This entry covers 15 films with (100) faces that contain sulfur. Their mean nearest-neighbour distance and surface energy were calculated with SevenNet-0, using SevenNet.

```
crystal            crystal structure    film  mean nearest-neighbour distance (Å)  surface energy (J/m²)
Sn2SeS(100)                   Pmn2_1   4.1 Å                                2.632                   0.17
Cd5TeSe2S2(100)                I-4m2   8.6 Å                                2.588                   0.25
Bi2SO2(100)                   I4/mmm   5.7 Å                                2.392                   0.67
Zn2CdSeS2(100)                  Imm2   8.0 Å                                2.376                   0.34
Ag2GeTeS2(100)                  Imm2   8.3 Å                                2.376                   0.20
NbVS4(100)                      Cmmm  16.4 Å                                2.328                   0.13
VS(100)                         Pnma   5.8 Å                                2.292                   0.96
Al2In2S5O(100)                    C2   4.5 Å                                2.274                   0.42
Sr2ZnCu2S2O2(100)             I4/mmm   4.0 Å                                2.230                   0.61
Sr2FeCuSO3(100)               P4/nmm   5.8 Å                                2.154                   0.72
FeS2(100)                       Pnnm   4.4 Å                                2.149                   1.73
CuS2(100)                       Pnnm   9.4 Å                                2.136                   0.33
CsCSN(100)                      Pnma  11.9 Å                                1.801                   0.09
CaSO4(100)                      Cmcm   7.0 Å                                1.634                   0.23
Li2SO4(100)                   P2_1/c   8.1 Å                                1.620                   0.28
```

The mean nearest-neighbour distance is largest for Sn2SeS(100), with 2.632 Å. It is smallest for Li2SO4(100), with 1.620 Å. Knowing the mean nearest-neighbour distance of a crystal in this table says little about its surface energy. The mean nearest-neighbour distance hardly separates NbVS4(100) (2.328 Å) from VS(100) (2.292 Å). The surface energy does, with 0.13 J/m² against 0.96 J/m².